We calculated the volume per atom, elastic constant C44 and band gap of 10 crystals that contain indium with PBE+D3, using CP2K 2026.2, and the results are listed below.

```
crystal             volume per atom (Å³)  C44 (GPa)  band gap (eV)
Li3In (Fm-3m)                     17.775         28          0.000
GaInS2 (P6_3mc)                   24.173         13          0.814
GaInAsN (P3m1)                    19.479         25          0.000
InAlSb2 (R3m)                     32.678         22          0.302
InP (R-3m)                        26.267         26          0.530
LaIn3 (Cu3Au type)                26.837         31          0.000
AlInBi2 (R3m)                     35.999         16          0.000
Ga3In2As4P (R3m)                  25.073         30          0.000
GaInS2 (R3m)                      24.194         13          0.829
In2SbP (P-4m2)                    30.830         30          0.000
```

Crystals with a larger band gap tend to have a lower elastic constant C44, though not in every case. An example that breaks the pattern: InP (band gap 0.530 eV, elastic constant C44 26 GPa) and AlInBi2 (band gap 0.000 eV, elastic constant C44 16 GPa). Although the band gap of InP is larger, its elastic constant C44 is higher. The 3 crystals that contain phosphorus have a mean elastic constant C44 of 29 GPa. For the others the mean is 21 GPa.